For 7 crystals of space group Pm-3m, the effective hole mass and volume per atom given below were obtained from r2SCAN calculations carried out in VASP 6.6.1.

\begin{tabular}{lrr}
\hline
crystal & hole mass (mₑ) & volume per atom (Å³) \\
\hline
Sr3SnTe4 & 0.101 & 36.64 \\
SrSn3Te4 & 0.050 & 33.77 \\
Ba3PbS4 & 0.277 & 31.92 \\
Sr3PbS4 & 0.181 & 27.36 \\
Ca3AsCl3 & 0.445 & 27.16 \\
Ca3MgSe4 & 0.394 & 24.96 \\
Al4PN3 & 0.437 & 10.33 \\
\hline
\end{tabular}

A larger effective hole mass is, for most entries, accompanied by a smaller volume per atom. Compared with SrSn3Te4, Sr3SnTe4 combines a larger effective hole mass (0.101 mₑ versus 0.050 mₑ) with a larger volume per atom (36.64 Å³ versus 33.77 Å³), contrary to the tendency stated above.